**Crystals of space group R-3m: band gaps**

Calculated values of band gaps for 10 crystals of space group R-3m are collected in the table. The calculations used GLLB-SC in GPAW 26.7.0. All structures come from an earlier relaxation with PBEsol, a different method. The mean atomic mass needs no calculation of the crystal, since the formula fixes it.

```
crystal   band gap (eV)  mean atomic mass (u)
ScTlSe2             1.3                   102
Sr2PI               3.3                    83
NaYSe2              3.5                    67
Ca2PI               3.2                    60
Mg2PI               2.6                    52
RbYO2               7.3                    52
KYS2                4.4                    48
Zr3Ge3N8            2.8                    43
KLiI2O8             4.8                    36
Li4PCl              2.8                    16
```

Here, knowing the mean atomic mass of a crystal says little about its band gap. With 7.3 eV, RbYO2 has the largest band gap in the table, while ScTlSe2 has the smallest, 1.3 eV. Step by step down the group, the band gap goes up: Mg2PI 2.6 eV, Ca2PI 3.2 eV, Sr2PI 3.3 eV. On average, the band gap is 5.1 eV for the 3 crystals that contain yttrium and 3.0 eV for the others.